Crystals of space group P-62m: formation energy, density and volume per atom

We begin with a table of 16 crystals of space group P-62m and their formation energy, density and volume per atom. The values come from calculations with PET-OMat-S, carried out in UPET. The mean atomic mass follows from the formula alone, so it is not among the calculated results.

```
crystal     mean atomic mass (u)  formation energy (eV/atom)  density (g/cm³)  volume per atom (Å³)
Na5AgTe3                      67                     −0.6820            3.311                 33.75
Ca3Ag3AsP2                    65                     −0.7650            5.157                 20.78
Zr6SiSnB                      78                     −0.5310            6.575                 19.78
Mn2NiAuSb2                   102                      0.1179            9.009                 18.71
ZrTiSi                        56                     −0.7746            5.237                 17.67
AlAg5                         94                     −0.0538            9.018                 17.38
HfTiSi                        85                     −0.7239            8.151                 17.28
Ti2Ge                         56                     −0.6218            5.675                 16.42
Li2Ga                         28                     −0.2372            2.872                 16.11
HfRuSi                       103                     −0.9284           10.850                 15.70
Ti3W3SiGe2                    96                     −0.4202           10.279                 15.59
Ti6Si2B                       39                     −0.6405            4.440                 14.72
NbCrSi                        58                     −0.4997            6.749                 14.19
RuMoSi                        75                     −0.3480            8.806                 14.15
NbMnSi                        59                     −0.5923            6.939                 14.03
CrNiP                         47                     −0.3392            6.711                 11.68
```

The density of HfRuSi, 10.850 g/cm³, is the highest in the table, while that of Li2Ga, 2.872 g/cm³, is the lowest. There is a tendency in the table for the mean atomic mass to be higher where the density is higher. CrNiP and Na5AgTe3 are one example that goes against this tendency. CrNiP has the higher density (6.711 g/cm³ against 3.311 g/cm³), but its mean atomic mass is lower: 47 u against 67 u. Why is Na5AgTe3 the less dense crystal when its atoms are heavier? Density equals the mean atomic mass divided by the volume per atom, and in Na5AgTe3 each atom has more room: 33.75 Å³ compared with 11.68 Å³ for CrNiP. That accounts for it.